## Calculated maximum atomic spin moments of crystals of space group Pmm2

The table lists the maximum atomic spin moments of 8 crystals of space group Pmm2, calculated with LDA in VASP. All crystal structures had previously been relaxed using PBEsol. Unlike the other columns, the mean atomic mass is not calculated but taken from the formula.

| crystal | mean atomic mass (u) | max. spin moment of an atom (μB) |
|---|---|---|
| Co2AgSn | 86.11 | 1.10 |
| Fe2NiPd | 69.20 | 2.60 |
| CaMn2CdBi4 | 137.29 | 3.34 |
| Ti2Al3Co | 39.27 | 0.00 |
| Ti2TaAl3Co6 | 59.27 | 0.00 |
| CaMgMn2Bi4 | 126.27 | 3.27 |
| V2SnPbH2 | 71.64 | 0.01 |
| MnFe2Ni8Pt | 69.27 | 3.13 |

The 3 crystals that contain manganese have a mean maximum atomic spin moment of 3.25 μB. The others have a mean maximum atomic spin moment of 0.74 μB. As a tendency, the maximum atomic spin moment increases with the mean atomic mass. The tendency does not hold for Co2AgSn and MnFe2Ni8Pt. Although Co2AgSn has a higher mean atomic mass, 86.11 u against 69.27 u, its maximum atomic spin moment of 1.10 μB is smaller than the 3.13 μB of MnFe2Ni8Pt.